Band gaps of crystals that contain tellurium

For 7 crystals that contain tellurium, the band gaps were calculated with TASK using GPAW. The results are given in the table. The calculations used crystal structures that had been relaxed with PBE. The column of mean atomic masses follows from the formulas and requires no calculation of the crystals.

| crystal | mean atomic mass (u) | band gap (eV) |
|---|---|---|
| Zn4TeSe2S (I-42m) | 72.4 | 2.68 |
| AlCuTe2 (I-42d) | 86.4 | 2.20 |
| Al4Te2SeS (Pm) | 59.3 | 2.44 |
| ZnCdTeSe (I-4m2) | 96.1 | 1.53 |
| Ga2Tl2Te3S (Cmcm) | 120.4 | 1.53 |
| ZnPbTeSe (R3m) | 119.8 | 1.66 |
| TlAgTe (Pnma) | 146.6 | 1.43 |

Crystals with a larger band gap tend to have a lower mean atomic mass, although not without exception. Compared with Al4Te2SeS, Zn4TeSe2S has a larger band gap (2.68 eV against 2.44 eV) and nevertheless a higher mean atomic mass (72.4 u against 59.3 u).